Sheets that contain hafnium: electron affinity, ionisation energy and minimum direct gap

Here we have 8 sheets that contain hafnium. For each one, the electron affinity, ionisation energy and minimum direct gap were calculated with HSE06 in VASP. The atoms were not relaxed in these runs. That step had been done before, with r2SCAN.

```
crystal     electron affinity (eV)  ionisation energy (eV)  minimum direct gap (eV)
HfSn2S6                       5.37                   7.273                      2.4
ZrHfSn2S8                     5.07                   7.231                      2.4
HfS2                          4.83                   6.994                      3.0
HfTiS4                        5.32                   6.656                      1.3
HfSn2Se6                      5.43                   6.454                      1.6
ZrHfSn2Se8                    5.09                   6.404                      1.7
Hf2Se3S                       4.77                   6.276                      1.5
HfTiSe4                       5.09                   5.774                      0.7
```

Put the ionisation energy next to the minimum direct gap. Where the ionisation energy is higher, the minimum direct gap is mostly larger as well. Not every pair follows this. For HfTiS4, the ionisation energy is 6.656 eV, above the 6.404 eV of ZrHfSn2Se8. But the minimum direct gap of HfTiS4 is 1.3 eV, which is smaller than the 1.7 eV of ZrHfSn2Se8. Take the 4 crystals that contain selenium as one group. Their ionisation energy averages 6.227 eV. Everything else averages 7.038 eV. In the table, HfSn2S6 has the highest ionisation energy. That value is 7.273 eV. At the other end sits HfTiSe4, with 5.774 eV.